Listed here are 7 crystals that contain niobium with their degree of spin polarisation near the Fermi level, density of states near the Fermi level and maximum atomic spin moment, as calculated with LDA in GPAW. The structures used here had been relaxed beforehand with rev-vdW-DF2, not with the method of the calculations themselves. Of the quantities listed, only the mean atomic mass is not a calculated value, because it is given by the formula.

| crystal | structure | mean atomic mass (u) | degree of spin polarisation (%) | DOS within 0.2 eV of the Fermi level (states/eV per atom) | max. spin moment of an atom (μB) |
|---|---|---|---|---|---|
| NbFeSe4 | P-6m2 | 77 | 14.98 | 0.72 | 1.52 |
| NbFeTe4 | P2/m | 110 | 24.80 | 0.63 | 0.99 |
| ZrNbVS6 | P3m1 | 47 | 22.99 | 0.48 | 0.96 |
| NbFeSe4 | P2/m | 77 | 44.13 | 0.54 | 0.82 |
| NbFeS4 | P2/m | 46 | 34.23 | 0.58 | 0.80 |
| NbVTe2Se2 | P-6m2 | 93 | 3.65 | 0.89 | 0.62 |
| NbVSe4 | P-6m2 | 77 | 15.47 | 0.82 | 0.57 |

I see a general tendency for the density of states near the Fermi level to be lower in crystals whose degree of spin polarisation near the Fermi level is higher. The density of states near the Fermi level of NbFeS4 is higher than that of ZrNbVS6 (0.58 states/eV per atom against 0.48 states/eV per atom), even though NbFeS4 has the higher degree of spin polarisation near the Fermi level (34.23 % against 22.99 %).